# Crystals of space group I4/m compared by lattice parameter c and density

Computed with rSCAN (VASP 6.6.1): lattice parameter c and density for 6 crystals of space group I4/m.

```
crystal    c (Å)  density (g/cm³)
Sr2HfSnO6   8.22             7.05
Ba4PbO5     5.47             6.82
Ba4CdO5     5.45             6.34
Ba4SrO5     5.46             5.84
Ba4MgO5     5.40             5.82
Ba4CaO5     5.41             5.65
```

A higher density usually goes with a larger lattice parameter c. Compare Ba4CdO5 and Ba4SrO5: the density of Ba4CdO5 is higher (6.34 g/cm³ against 5.84 g/cm³), while its lattice parameter c is smaller (5.45 Å against 5.46 Å). At 7.05 g/cm³, the density of Sr2HfSnO6 is the highest here. The density of Ba4CaO5, 5.65 g/cm³, is the lowest.